The table lists the mean nearest-neighbour distance, density and density of states near the Fermi level of 15 crystals that contain iridium. All values were calculated with optB88-vdW in CP2K.

```json
[
  {"crystal": "CoIrRuW", "structure": "Pmmm", "mean nearest-neighbour distance (Å)": 2.6586, "density (g/cm³)": 16.3, "DOS within 0.2 eV of the Fermi level (states/eV per atom)": 0.5},
  {"crystal": "IrRuSiGe", "structure": "P4mm", "mean nearest-neighbour distance (Å)": 2.5773, "density (g/cm³)": 11.6, "DOS within 0.2 eV of the Fermi level (states/eV per atom)": 0.5},
  {"crystal": "Ir3W", "structure": "P6_3/mmc", "mean nearest-neighbour distance (Å)": 2.7293, "density (g/cm³)": 21.4, "DOS within 0.2 eV of the Fermi level (states/eV per atom)": 0.6},
  {"crystal": "ZrIr3", "structure": "Cu3Au type", "mean nearest-neighbour distance (Å)": 2.8135, "density (g/cm³)": 17.6, "DOS within 0.2 eV of the Fermi level (states/eV per atom)": 0.7},
  {"crystal": "NbIr", "structure": "P4/mmm", "mean nearest-neighbour distance (Å)": 2.8213, "density (g/cm³)": 14.6, "DOS within 0.2 eV of the Fermi level (states/eV per atom)": 0.8},
  {"crystal": "LaIrSi3", "structure": "I4mm", "mean nearest-neighbour distance (Å)": 2.5612, "density (g/cm³)": 7.4, "DOS within 0.2 eV of the Fermi level (states/eV per atom)": 0.3},
  {"crystal": "TaIr3", "structure": "Cu3Au type", "mean nearest-neighbour distance (Å)": 2.7736, "density (g/cm³)": 20.8, "DOS within 0.2 eV of the Fermi level (states/eV per atom)": 0.4},
  {"crystal": "TiAlIrW", "structure": "F-43m", "mean nearest-neighbour distance (Å)": 2.6894, "density (g/cm³)": 12.5, "DOS within 0.2 eV of the Fermi level (states/eV per atom)": 1.1},
  {"crystal": "YIrC2", "structure": "Amm2", "mean nearest-neighbour distance (Å)": 1.8730, "density (g/cm³)": 9.3, "DOS within 0.2 eV of the Fermi level (states/eV per atom)": 0.2},
  {"crystal": "Sr2Ta2GaIr4", "structure": "C2/m", "mean nearest-neighbour distance (Å)": 2.6693, "density (g/cm³)": 11.5, "DOS within 0.2 eV of the Fermi level (states/eV per atom)": 0.5},
  {"crystal": "IrRu", "structure": "WC type", "mean nearest-neighbour distance (Å)": 2.7008, "density (g/cm³)": 17.1, "DOS within 0.2 eV of the Fermi level (states/eV per atom)": 1.0},
  {"crystal": "Al2CuIr", "structure": "P6_3mc", "mean nearest-neighbour distance (Å)": 2.5188, "density (g/cm³)": 8.5, "DOS within 0.2 eV of the Fermi level (states/eV per atom)": 0.4},
  {"crystal": "ZrNb2IrSi4", "structure": "Pm", "mean nearest-neighbour distance (Å)": 2.5356, "density (g/cm³)": 7.6, "DOS within 0.2 eV of the Fermi level (states/eV per atom)": 0.6},
  {"crystal": "LaIr2Si2", "structure": "I4/mmm", "mean nearest-neighbour distance (Å)": 2.5947, "density (g/cm³)": 10.7, "DOS within 0.2 eV of the Fermi level (states/eV per atom)": 0.4},
  {"crystal": "Sr2Zr2GaIr4", "structure": "C2/m", "mean nearest-neighbour distance (Å)": 2.7186, "density (g/cm³)": 10.5, "DOS within 0.2 eV of the Fermi level (states/eV per atom)": 0.6}
]
```

The mean nearest-neighbour distance ranges from 1.8730 Å for YIrC2 to 2.8213 Å for NbIr. Where the density is higher, the mean nearest-neighbour distance is mostly larger too. Check CoIrRuW and Sr2Zr2GaIr4 for yourself. CoIrRuW has the higher density (16.3 g/cm³, against 10.5 g/cm³ for Sr2Zr2GaIr4), yet its mean nearest-neighbour distance (2.6586 Å) is smaller than that of Sr2Zr2GaIr4 (2.7186 Å). Ir3W and NbIr form another exception. Ir3W has the higher density, 21.4 g/cm³ against 14.6 g/cm³. Its mean nearest-neighbour distance is nonetheless smaller, 2.7293 Å against 2.8213 Å.